**The density of states near the Fermi level and work function of films that contain scandium**

The following table holds the density of states near the Fermi level and work function of 10 films that contain scandium. Each value was obtained from an r2SCAN+rVV10 calculation in VASP 6.6.1. The crystal structures had been relaxed beforehand with a different method, PBEsol.

| crystal | crystal structure | film | DOS within 0.2 eV of the Fermi level (states/eV per atom) | work function (eV) |
|---|---|---|---|---|
| ScVB2(010) | P2_1/m | 4.6 Å | 0.5 | 3.74 |
| LiScAg2(110) | – | 10 Å, Li at the surface | 0.5 | 3.39 |
| ScB12(001) | Fm-3m | 3.7 Å | 0.4 | 6.03 |
| MgScAg2(110) | – | 10 Å, Mg at the surface | 0.5 | 3.86 |
| ScAg(110) | – | 10 Å, Sc at the surface | 1.0 | 3.79 |
| ScAgGe(10-10) | – | 8 Å, Ag at the surface | 0.5 | 3.85 |
| Sc2AgAuGe2(10-10) | – | 8 Å, Au at the surface | 0.5 | 4.13 |
| La2Sc(10-10) | – | 10 Å, Sc at the surface | 1.9 | 3.48 |
| ScZnAg2(110) | – | 10 Å, Zn at the surface | 0.5 | 4.14 |
| LiSc(110) | P4/mmm | 12.5 Å | 1.2 | 3.16 |

Crystals with a higher density of states near the Fermi level tend to have a smaller work function. ScAg(110) and LiScAg2(110) form an exception. The density of states near the Fermi level of ScAg(110) (1.0 states/eV per atom) is higher than that of LiScAg2(110) (0.5 states/eV per atom). Even so, the work function of ScAg(110) (3.79 eV) is larger than that of LiScAg2(110) (3.39 eV). The work function ranges from 3.16 eV for LiSc(110) to 6.03 eV for ScB12(001).